The calculated minimum direct gaps of a set of crystals that contain indium

Using r2SCAN in GPAW, we calculated the minimum direct gaps of 9 crystals that contain indium, and the results are collected in the table below. The structures used here come from an earlier relaxation with PBE, a different method from the one used for the values. Mean atomic masses come straight from the formulae rather than from the calculations.

```
crystal,mean atomic mass (u),minimum direct gap (eV)
InCuTe2 (I-42d),108.39,0.284
Al3InP2N2 (Pm),35.72,0.331
In4AsP3 (P-43m),78.39,0.585
Ga4In4As3P5 (P1),69.86,0.734
Sc5InN6 (P2/m),35.30,0.950
YAlIn2N4 (P3m1),50.19,1.047
Al2Ga3InP6 (Pm),46.98,1.848
Al5InWO12 (P1),32.92,3.387
Sc3InO6 (R3),34.57,4.434
```

The minimum direct gap spans the range from 0.284 eV for InCuTe2 to 4.434 eV for Sc3InO6. Where the minimum direct gap is larger, the mean atomic mass is usually lower. The trend is not without exceptions. The minimum direct gap of Ga4In4As3P5 is larger than that of Al3InP2N2, 0.734 eV compared with 0.331 eV, but the mean atomic mass of Ga4In4As3P5 is higher: 69.86 u against 35.72 u. The same thing happens with Al2Ga3InP6 and Sc5InN6, whose minimum direct gaps are 1.848 eV and 0.950 eV respectively. Despite the larger minimum direct gap, Al2Ga3InP6 ends up with a mean atomic mass of 46.98 u, which is higher than the 35.30 u of Sc5InN6.